### Gap between filled and empty levels and maximum shift of a host atom of point defects in crystals that contain phosphorus

Using the unnamed code, I obtained the gap between filled and empty levels and maximum shift of a host atom of 12 point defects in crystals that contain phosphorus at the PBE level. These calculated values are listed in the table.

| crystal | crystal structure | defect | gap between filled and empty levels (eV) | max. shift of a host atom (Å) |
|---|---|---|---|---|
| TaNbP2O10 | P4mm | Ta-on-P antisite, cell of 28 atoms | 3.245 | 0.330 |
| SnPS3 | Pc | S vacancy (site 1 of 6), cell of 39 atoms | 2.001 | 1.105 |
| GaAlP2 | P-4m2 | Ga-on-Al antisite, cell of 32 atoms | 1.657 | 0.004 |
| In4AsPO10 | P1 | O vacancy (site 6 of 10), cell of 31 atoms | 1.618 | 0.478 |
| Ga3AsP2 | P3m1 | As-on-P antisite (site 1 of 2), cell of 24 atoms | 0.933 | 0.078 |
| Al5AsP4 | R3m | P-on-Al antisite (site 2 of 5), cell of 70 atoms | 0.276 | 0.190 |
| Al5Sb2As2P | Cm | Sb-on-Al antisite (next to 3 As and 1 Sb), cell of 30 atoms | 0.250 | 0.296 |
| AlIn3P4 | P-43m | Li interstitial, cell of 33 atoms | 0.000 | 0.075 |
| AlGa3P4 | P-4m2 | F interstitial, cell of 33 atoms | 0.000 | 0.267 |
| AlIn2AsP2 | P3m1 | In vacancy (next to 1 As and 3 P), cell of 23 atoms | 0.000 | 0.389 |
| AlGa3Sb2P2 | Cm | Sb vacancy (next to 2 Al and 2 Ga), cell of 31 atoms | 0.000 | 0.695 |
| In6AsP5 | C222 | P vacancy (site 3 of 3), cell of 23 atoms | 0.000 | 0.451 |

Splitting the table, the 7 crystals that contain aluminium average 0.312 eV in gap between filled and empty levels, while the others average 1.559 eV. I see no systematic connection between the gap between filled and empty levels and the maximum shift of a host atom in these data.